**Work function and density of states near the Fermi level of films with (010) faces**

For 12 films with (010) faces, this entry gives work function and density of states near the Fermi level as obtained from AM05 calculations in SIESTA. The crystal structures had been relaxed with PBEsol before these calculations.

```
crystal	crystal structure	film	work function (eV)	DOS within 0.2 eV of the Fermi level (states/eV per atom)
FeCo(010)	P2_1/m	9.9 Å	4.683	1.0
Mn2AsP(010)	Pmc2_1	5.9 Å	3.394	0.8
Ba2SiGe(010)	Amm2	7.5 Å	1.946	0.8
HfTiGe2(010)	Amm2	7.6 Å	3.553	0.7
Ag2W3(010)	Fmmm	6.7 Å	4.470	0.6
TiSi2(010)	Fddd	10.2 Å	4.433	0.5
CoCuSi2(010)	Pmc2_1	16.9 Å	3.874	0.4
GaInSb2(010)	Cm	14.1 Å	4.111	0.4
NiSi(010)	–	10 Å, Ni at the surface	4.693	0.4
Ni2PdSi3(010)	–	10 Å, Pd at the surface	4.772	0.3
TiVO4(010)	Cmmm	6.5 Å	5.013	0.3
Ni2PtSi3(010)	–	10 Å, Pt at the surface	4.921	0.3
```

Of the crystals listed, TiVO4(010) has the largest work function, 5.013 eV, and Ba2SiGe(010) the smallest, 1.946 eV. In most cases, a crystal whose work function is larger has a lower density of states near the Fermi level. FeCo(010) runs against this tendency: its work function of 4.683 eV is larger than that of CoCuSi2(010) (3.874 eV), yet its density of states near the Fermi level, 1.0 states/eV per atom, is higher than the 0.4 states/eV per atom of CoCuSi2(010). Close in work function at 4.683 eV and 4.693 eV, FeCo(010) and NiSi(010) stand well apart in density of states near the Fermi level, at 1.0 states/eV per atom and 0.4 states/eV per atom. A mean work function of 4.795 eV holds for the 3 crystals that contain nickel. For the remaining crystals it is 3.942 eV.